# Log entry, point defects in crystals that contain gallium: substitution energy and distance to the site's neighbours

Below are calculated substitution energy and distance to the site's neighbours for 8 point defects in crystals that contain gallium. The method throughout is MACE-MPA-0, and the code is MACE.

```
crystal	crystal structure	defect	substitution energy (eV)	mean distance to neighbours (Å)
GaAlAs2	Cm	Ge-doped, cell of 24 atoms	1.292	2.47
Ga5Ni	I4/mcm	Au-doped, cell of 24 atoms	0.863	2.75
LiGa2Pd	Heusler	Pb-doped, cell of 32 atoms	1.066	2.82
Al2Ga3InSb6	P31m	Pb-doped, cell of 36 atoms	0.757	2.94
Ga3In4AsP6	Cm	C-doped, cell of 28 atoms	2.707	2.18
ScAlGa4N6	Cm	S-doped, cell of 36 atoms	1.729	2.31
Al5GaN6	P3m1	Mg-doped, cell of 48 atoms	1.792	2.03
GaSe	–	Fe-doped, sheet, cell of 36 atoms	1.861	2.43
```

Crystals with a larger distance to the site's neighbours tend to have a lower substitution energy, though this is a tendency and not a strict rule. An exception to watch for is Pb-doped LiGa2Pd. Its distance to the site's neighbours of 2.82 Å is above the 2.75 Å of Au-doped Ga5Ni, and still its substitution energy (1.066 eV) is higher than that of Au-doped Ga5Ni (0.863 eV). The substitution energy ranges from 0.757 eV for Pb-doped Al2Ga3InSb6 up to 2.707 eV for C-doped Ga3In4AsP6.

Keep in mind that the defects are neutral and that their energies assume atoms are exchanged with the pure elements.